The work function, surface energy, mean nearest-neighbour distance and density of states near the Fermi level of films that contain tin

The table below lists the work function, surface energy, mean nearest-neighbour distance and density of states near the Fermi level of 6 films that contain tin. All values were calculated with r2SCAN+SOC in the unnamed code.

| crystal | crystal structure | film | work function (eV) | surface energy (J/m²) | mean nearest-neighbour distance (Å) | DOS within 0.2 eV of the Fermi level (states/eV per atom) |
|---|---|---|---|---|---|---|
| Cu2SnTe3(010) | Imm2 | 19.3 Å | 4.524 | 0.3 | 2.5872 | 0.08 |
| Cu3Sn(001) | Pmmn | 9.6 Å | 4.439 | 0.9 | 2.5711 | 0.36 |
| TaSn2(101) | I4/mcm | 8.6 Å | 4.356 | 1.1 | 2.7844 | 0.45 |
| RuSn2(100) | I4/mcm | 12.7 Å | 4.386 | 1.1 | 2.6913 | 0.69 |
| CaRu4Sn6(001) | I-42m | 14.7 Å | 4.664 | 1.5 | 2.6707 | 0.69 |
| Ti3Sn(10-11) | P6_3/mmc | 10.3 Å | 3.487 | 2.0 | 2.7628 | 1.20 |

Of the crystals in the table, CaRu4Sn6(001) has the largest work function, at 4.664 eV, and Ti3Sn(10-11) has the smallest, at 3.487 eV. In this table, a larger work function mostly goes along with a smaller mean nearest-neighbour distance. One exception is CaRu4Sn6(001) compared with Cu3Sn(001): its work function is larger, 4.664 eV against 4.439 eV, but its mean nearest-neighbour distance of 2.6707 Å is larger than the 2.5711 Å of Cu3Sn(001).